**Values of formation energy and density calculated for crystals of space group C2/m**

The formation energy and density reported here for 10 crystals of space group C2/m are calculated values. They were obtained with MACE, using MACE-MPA-0.

```
crystal  formation energy (eV/atom)  density (g/cm³)
MgCu6O7                     -0.8606            6.423
Zr5TiN6                     -1.7174            6.858
TiNbN2                      -1.3906            6.870
Al3Ag                       -0.0032            4.715
NiCu                         0.0285            8.895
FePt3                       -0.1632           17.779
Mg2MnB6                     -0.1812            3.538
NbAl6W                      -0.3094            6.138
ZrTiSe4                     -1.0639            4.808
Cr3Se4                      -0.5023            5.542
```

The formation energy does not follow the density in any clear way for these crystals. With 17.779 g/cm³, FePt3 has the highest density of all crystals in the table, whereas the density of Mg2MnB6 is lowest, at 3.538 g/cm³. The density of Al3Ag is 4.715 g/cm³, close to the 4.808 g/cm³ of ZrTiSe4, whereas the formation energy is -0.0032 eV/atom for Al3Ag and -1.0639 eV/atom for ZrTiSe4.